Calculated density of states near the Fermi level, formation energy and volume per atom of crystals that contain zirconium

Here we turn to 10 crystals that contain zirconium, whose density of states near the Fermi level, formation energy and volume per atom were calculated with PBEsol. All calculations were made in VASP, and the table below sets out the results.

| crystal | structure | DOS within 0.2 eV of the Fermi level (states/eV per atom) | formation energy (eV/atom) | volume per atom (Å³) |
|---|---|---|---|---|
| ZrNb2N3 | P-3m1 | 0.438 | -1.4672 | 10.9 |
| ZrTiSi4 | F222 | 0.351 | -0.6328 | 15.1 |
| ZrTi2 | I4/mmm | 1.607 | 0.0766 | 18.5 |
| Zr2N | rutile | 0.512 | -1.4051 | 15.7 |
| Zr2NbN3 | Immm | 0.357 | -1.7198 | 11.3 |
| ZrAg2 | I4/mmm | 0.534 | -0.0966 | 18.3 |
| Zr2V3Fe | R-3m | 0.962 | -0.1536 | 15.3 |
| ZrVPd2Si4 | Pmmm | 0.521 | -0.5577 | 14.2 |
| ZrSn2O | Cmmm | 0.379 | -0.7199 | 19.6 |
| ZrSiN2 | P4/mmm | 0.417 | -0.7302 | 11.1 |

The density of states near the Fermi level spans a range from 0.351 states/eV per atom for ZrTiSi4 up to 1.607 states/eV per atom for ZrTi2. The formation energy tends to follow the density of states near the Fermi level. Crystals whose density of states near the Fermi level is higher mostly show a higher formation energy, though not in every case. The tendency does not hold for ZrNb2N3 and ZrTiSi4. Here the crystal with the higher density of states near the Fermi level, ZrNb2N3 (0.438 states/eV per atom against 0.351 states/eV per atom), has the lower formation energy: -1.4672 eV/atom against -0.6328 eV/atom. Zr2N and ZrVPd2Si4 have nearly the same density of states near the Fermi level, 0.512 states/eV per atom and 0.521 states/eV per atom, but clearly different formation energy: -1.4051 eV/atom for Zr2N and -0.5577 eV/atom for ZrVPd2Si4.